For 8 point defects in crystals that contain iridium, the density of states near the Fermi level, outward shift of the neighbours, maximum shift of a host atom and defect formation energy below were computed with PBEsol using the unnamed plane-wave code.

<table>
<tr><th>crystal</th><th>crystal structure</th><th>defect</th><th>DOS within 0.4 eV of the Fermi level (states/eV per atom)</th><th>mean outward shift of neighbours (Å)</th><th>max. shift of a host atom (Å)</th><th>defect formation energy (eV)</th></tr>
<tr><td>LaIr3B2</td><td>P6/mmm</td><td>B vacancy, cell of 35 atoms</td><td>0.41</td><td>0.07</td><td>0.136</td><td>1.03</td></tr>
<tr><td>Ni5Pt2IrSi8</td><td>Pm</td><td>Pt-on-Ni antisite (site 4 of 5), cell of 32 atoms</td><td>0.25</td><td>0.06</td><td>0.109</td><td>−0.24</td></tr>
<tr><td>Ni3IrSi4</td><td>Pm</td><td>Si-on-Ni antisite (site 1 of 3), cell of 32 atoms</td><td>0.31</td><td>0.04</td><td>0.272</td><td>2.18</td></tr>
<tr><td>IrMo</td><td>R-3m</td><td>Ir vacancy, cell of 31 atoms</td><td>0.86</td><td>−0.01</td><td>0.033</td><td>3.49</td></tr>
<tr><td>TaCo2Ir</td><td>P4/mmm</td><td>Ir vacancy, cell of 31 atoms</td><td>0.90</td><td>−0.03</td><td>0.090</td><td>3.08</td></tr>
<tr><td>TiIrO4</td><td>Cmmm</td><td>O vacancy (next to 2 Ir and 1 Ti), cell of 23 atoms</td><td>0.42</td><td>−0.06</td><td>0.102</td><td>3.71</td></tr>
<tr><td>PaIr3</td><td>P4/mmm</td><td>Ir-on-Pa antisite, +2.4% biaxial strain in the (001) plane, cell of 32 atoms</td><td>0.76</td><td>−0.08</td><td>0.086</td><td>2.82</td></tr>
<tr><td>La2CuIr4Si3</td><td>P-4m2</td><td>Ir vacancy (site 2 of 3), cell of 29 atoms</td><td>0.53</td><td>−0.09</td><td>0.135</td><td>2.61</td></tr>
</table>

At the extremes of density of states near the Fermi level stand the Ir vacancy in TaCo2Ir with 0.90 states/eV per atom and the Pt-on-Ni antisite in Ni5Pt2IrSi8 with 0.25 states/eV per atom. The density of states near the Fermi level mostly falls as the maximum shift of a host atom rises: a larger maximum shift of a host atom tends to come with a lower density of states near the Fermi level. Compare the B vacancy in LaIr3B2 and the Pt-on-Ni antisite in Ni5Pt2IrSi8: the maximum shift of a host atom is 0.136 Å against 0.109 Å, so larger for the B vacancy in LaIr3B2, but the density of states near the Fermi level of the B vacancy in LaIr3B2, 0.41 states/eV per atom, is higher than the 0.25 states/eV per atom of the Pt-on-Ni antisite in Ni5Pt2IrSi8. The 3 crystals that contain silicon have a mean density of states near the Fermi level of 0.36 states/eV per atom, the others one of 0.67 states/eV per atom. The defects are neutral, and their energies are for atoms exchanged with the pure elements.